The following table contains the volume per atom and formation energy of 8 crystals of space group R3m. None of the values are measured. They were obtained from calculations with PBEsol in VASP 6.6.1.

```
crystal      volume per atom (Å³)  formation energy (eV/atom)
MgGa2O4                    10.327                       −2.23
Hf2TiNb2N5                 10.609                       −1.67
ZnSnO3                     11.847                       −1.48
LiNi3AgSnO8                10.686                       −1.07
Zr3Ta4C7                   11.656                       −0.81
Ga8SbP5N2                  18.779                       −0.19
In5Au2Sb7                  32.546                        0.01
AlCuIN                     17.930                        0.17
```

As a rule, though not without exceptions, the crystals whose volume per atom is larger are also those whose formation energy is higher. Not every pair follows this rule. With 11.847 Å³ against 10.686 Å³, ZnSnO3 has a larger volume per atom than LiNi3AgSnO8, but its formation energy is lower: −1.48 eV/atom compared with −1.07 eV/atom. Grouping the table shows a difference in volume per atom: a mean of 10.953 Å³ for the 3 crystals that contain oxygen, and 18.304 Å³ for the rest.